We calculated the surface energy and density of states near the Fermi level of 10 films with (001) faces at the PBE level with FLEUR. The values are listed in the table below.

```
crystal     crystal structure    film  surface energy (J/m²)  DOS within 0.2 eV of the Fermi level (states/eV per atom)
InTe(001)           rock salt  15.7 Å                  0.181                                                        0.5
In(001)                   bcc   5.7 Å                  0.410                                                        0.6
YBi(001)            rock salt  15.8 Å                  0.473                                                        0.1
Au(001)                   bcc  11.6 Å                  1.028                                                        0.3
Cu(001)                   fcc   7.3 Å                  1.490                                                        0.3
Pd(001)                   fcc   7.9 Å                  1.549                                                        2.2
HfSi(001)                Pnma  10.5 Å                  2.317                                                        0.6
Co(001)                   fcc  15.8 Å                  2.517                                                        1.2
MnFe2(001)               Fmmm  12.1 Å                  2.556                                                        1.2
Ta(001)                   bcc   6.6 Å                  2.739                                                        1.3
```

Across the table, the surface energy is highest for Ta(001) (2.739 J/m²) and lowest for InTe(001) (0.181 J/m²). As a rule, though not in every case, the density of states near the Fermi level is higher for crystals whose surface energy is higher. Cu(001) and In(001) provide a counterexample. The surface energy of Cu(001) is higher (1.490 J/m² against 0.410 J/m²), but the density of states near the Fermi level of Cu(001) is lower (0.3 states/eV per atom against 0.6 states/eV per atom).